Below are 12 crystals that contain tungsten with their longitudinal speed of sound and product of resistivity and mean free path, all computed with PBEsol using VASP.

| crystal | structure | longitudinal speed of sound (km/s) | resistivity × mean free path (×10⁻¹⁶ Ω m²) |
|---|---|---|---|
| WMoN2 | Pmm2 | 6.9 | 6.20 |
| WMo3 | P2/m | 6.1 | 6.47 |
| TaNbW2 | P4/mmm | 4.8 | 6.64 |
| TaNbW2 | P4mm | 4.9 | 7.02 |
| NbWMo2 | Heusler | 5.9 | 7.07 |
| RhW | P4/mmm | 5.8 | 7.64 |
| Fe3W | Fm-3m | 5.4 | 8.01 |
| NbW3 | P4/mmm | 5.3 | 9.06 |
| TaW2Mo | Cmm2 | 5.2 | 9.43 |
| TiWN | Pmn2_1 | 6.6 | 10.89 |
| WSiC2 | R3m | 6.7 | 15.44 |
| TiWGe | I4mm | 5.5 | 18.09 |

The table shows no clear relation between product of resistivity and mean free path and longitudinal speed of sound.